Band gap, volume per atom and formation energy of crystals of four elements

The table lists band gap, volume per atom and formation energy for 8 crystals of four elements. All values were calculated with PBE+D3(BJ) in GPAW. Band gaps calculated with PBE+D3(BJ) are usually smaller than measured ones.

\begin{tabular}{lrrr}
\hline
crystal & band gap (eV) & volume per atom (Å³) & formation energy (eV/atom) \\
\hline
ZrHfSeS3 (Cm) & 0.588 & 22.381 & -1.61 \\
Ti2WMoS8 (Pmm2) & 0.000 & 17.672 & -1.07 \\
K2ZnH2Br2 (P4/mmm) & 0.807 & 22.770 & -0.83 \\
Ti2VSnSe8 (P-3m1) & 0.000 & 21.451 & -0.78 \\
Ga7InSe7S (P3m1) & 0.777 & 24.872 & -0.57 \\
Ta2PdBr3N3 (Cm) & 0.553 & 18.285 & -0.50 \\
GeSnSe2S2 (P2\_1/m) & 0.370 & 22.347 & -0.33 \\
AlAuPI (R3m) & 0.000 & 21.284 & -0.18 \\
\hline
\end{tabular}

A larger band gap mostly goes with a larger volume per atom here. Compare Ta2PdBr3N3 (band gap 0.553 eV, volume per atom 18.285 Å³) with Ti2VSnSe8 (band gap 0.000 eV, volume per atom 21.451 Å³). Ta2PdBr3N3 has the larger band gap, yet the smaller volume per atom.